# A table of Young's modulus, maximum zone-centre phonon frequency without LO shift and density for crystals that contain oxygen

Here we have calculated the Young's modulus, maximum zone-centre phonon frequency without LO shift and density for 8 crystals that contain oxygen, using SevenNet-0 as the method and SevenNet as the program, and collected the results in a table.

| crystal | structure | Young's modulus (GPa) | max. phonon at Γ, no LO shift (cm⁻¹) | density (g/cm³) |
|---|---|---|---|---|
| BaAlGaH2O3 | P-62c | 83.72 | 1143.89 | 4.411 |
| LaScTa2O8 | Cm | 122.20 | 879.89 | 6.716 |
| ZrGeO4 | P2_12_12 | 185.35 | 727.12 | 5.615 |
| YAlGa2O6 | Cm | 114.98 | 713.28 | 4.876 |
| MgHf2O5 | Cmcm | 155.65 | 689.11 | 7.091 |
| Ca2LaRuO6 | C2/m | 92.40 | 665.29 | 4.861 |
| Fe2RuBiO6 | R3 | 102.34 | 522.31 | 7.111 |
| TiPbTeO2 | P4/mmm | 79.84 | 313.96 | 7.439 |

Reading down the column, we find that the density is highest for TiPbTeO2, at 7.439 g/cm³, and lowest for BaAlGaH2O3, at 4.411 g/cm³. The density and the maximum zone-centre phonon frequency without LO shift generally move in opposite directions here: where the density is higher, the maximum zone-centre phonon frequency without LO shift is usually lower. The comparison of LaScTa2O8 with Ca2LaRuO6 goes against the trend. Although LaScTa2O8 has the higher density of the two, 6.716 g/cm³ rather than 4.861 g/cm³, its maximum zone-centre phonon frequency without LO shift is higher: 879.89 cm⁻¹ against 665.29 cm⁻¹.